## Mean nearest-neighbour distance, ionisation energy, surface energy and electron affinity of films that contain antimony

Calculated values of mean nearest-neighbour distance, ionisation energy, surface energy and electron affinity are given for 10 films that contain antimony. All calculations were carried out in GPAW 26.7.0 at the PBEsol level.

```json
[
  {"crystal": "CaGaAgSb2(11-20)", "crystal structure": "P3m1", "film": "6.8 Å", "mean nearest-neighbour distance (Å)": 2.7503, "ionisation energy (eV)": 4.1, "surface energy (J/m²)": 0.506, "electron affinity (eV)": 3.946},
  {"crystal": "KAg2SbTe4(100)", "crystal structure": "I-42m", "film": "7.3 Å", "mean nearest-neighbour distance (Å)": 2.7833, "ionisation energy (eV)": 4.2, "surface energy (J/m²)": 0.161, "electron affinity (eV)": 3.814},
  {"crystal": "TlSbPBr(11-20)", "crystal structure": "R3m", "film": "7.9 Å", "mean nearest-neighbour distance (Å)": 2.7159, "ionisation energy (eV)": 4.3, "surface energy (J/m²)": 0.219, "electron affinity (eV)": 3.188},
  {"crystal": "In3Sb2As(010)", "crystal structure": "Imm2", "film": "20.3 Å", "mean nearest-neighbour distance (Å)": 2.6947, "ionisation energy (eV)": 4.6, "surface energy (J/m²)": 0.452, "electron affinity (eV)": 4.434},
  {"crystal": "InSb(110)", "crystal structure": "zinc blende", "film": "4.6 Å", "mean nearest-neighbour distance (Å)": 2.7756, "ionisation energy (eV)": 4.8, "surface energy (J/m²)": 0.384, "electron affinity (eV)": 3.779},
  {"crystal": "Ga3SbAs2(100)", "crystal structure": "Imm2", "film": "6.2 Å", "mean nearest-neighbour distance (Å)": 2.4897, "ionisation energy (eV)": 4.9, "surface energy (J/m²)": 0.656, "electron affinity (eV)": 4.800},
  {"crystal": "Al2InSbAs2(100)", "crystal structure": "Imm2", "film": "10.5 Å", "mean nearest-neighbour distance (Å)": 2.5140, "ionisation energy (eV)": 4.9, "surface energy (J/m²)": 0.615, "electron affinity (eV)": 4.424},
  {"crystal": "Ga5SbAs4(100)", "crystal structure": "Imm2", "film": "6.1 Å", "mean nearest-neighbour distance (Å)": 2.4768, "ionisation energy (eV)": 4.9, "surface energy (J/m²)": 0.686, "electron affinity (eV)": 4.811},
  {"crystal": "ZnAlSbTe(11-20)", "crystal structure": "R3m", "film": "8.7 Å", "mean nearest-neighbour distance (Å)": 2.6131, "ionisation energy (eV)": 5.0, "surface energy (J/m²)": 0.475, "electron affinity (eV)": 3.886},
  {"crystal": "CoSbO4(110)", "crystal structure": "Imma", "film": "6.3 Å", "mean nearest-neighbour distance (Å)": 1.8851, "ionisation energy (eV)": 5.7, "surface energy (J/m²)": 1.081, "electron affinity (eV)": 5.217}
]
```

A tendency is seen for the surface energy to be lower where the mean nearest-neighbour distance is larger. Against this tendency, the surface energy of CaGaAgSb2(11-20) (0.506 J/m²) is higher than that of In3Sb2As(010) (0.452 J/m²), even though the mean nearest-neighbour distance of CaGaAgSb2(11-20) (2.7503 Å) is larger than that of In3Sb2As(010) (2.6947 Å). Of all entries, CoSbO4(110) has the highest surface energy, at 1.081 J/m², and KAg2SbTe4(100) the lowest, at 0.161 J/m².